For 14 crystals with the rock-salt structure, we calculated the shear modulus, lattice parameter a and elastic constant C44 with PBEsol, using GPAW, and collect the results in the following table.

```
crystal	shear modulus (GPa)	a (Å)	C44 (GPa)
BeO	166.48	3.639	297
ZrC	172.65	4.663	157
CaO	79.88	4.778	77
SnO	22.95	5.030	14
TiAs	67.92	5.125	41
MgS	55.31	5.180	54
ScSe	44.11	5.392	23
InP	40.47	5.455	29
GeSe	50.16	5.555	33
LaP	46.45	5.982	33
CaTe	25.35	6.297	18
LaTe	23.13	6.385	8
RbCl	8.47	6.529	5
KBr	8.19	6.547	5
```

The lattice parameter a is largest for KBr (6.547 Å) and smallest for BeO (3.639 Å). Looking down the table, one sees that the lattice parameter a mostly runs opposite to the elastic constant C44: crystals with a higher elastic constant C44 usually have a smaller lattice parameter a. A comparison of GeSe with SnO runs against this tendency: GeSe has a higher elastic constant C44 (33 GPa against 14 GPa), and yet its lattice parameter a, 5.555 Å, is larger than the 5.030 Å of SnO. LaP and ScSe are likewise an exception, since LaP has the higher elastic constant C44, 33 GPa compared with 23 GPa, but a lattice parameter a that is larger: 5.982 Å compared with 5.392 Å. For the 3 crystals that contain oxygen, the mean lattice parameter a comes to 4.482 Å. The other crystals give a mean of 5.737 Å.